Crystals with the antifluorite structure, calculated lattice parameter a, Fermi velocity and formation energy

For 7 crystals with the antifluorite structure, the lattice parameter a, Fermi velocity and formation energy were computed at the MS2 level in VASP and are listed here.

```
crystal   a (Å)  mean Fermi velocity (×10⁵ m/s)  formation energy (eV/atom)
Cd2Pt    6.3462                          10.514                      -0.138
Al2Ni    5.6285                           9.153                      -0.398
In2Pt    6.3605                          11.588                      -0.509
Ga2Pt    5.8998                          10.861                      -0.598
Al2Rh    5.8270                           8.129                      -0.612
Al2Ir    5.8457                           8.520                      -0.639
Al2Pt    5.8941                          10.140                      -0.860
```

Crystals with a larger lattice parameter a mostly had a higher Fermi velocity as well, though not in every case. Comparing Cd2Pt with Ga2Pt gave an exception. Cd2Pt had a larger lattice parameter a, 6.3462 Å against 5.8998 Å, and still a Fermi velocity that was lower, 10.514 ×10⁵ m/s against 10.861 ×10⁵ m/s. We split the table into the 4 crystals that contain aluminium and the rest. Their mean lattice parameters a were 5.7988 Å and 6.2022 Å.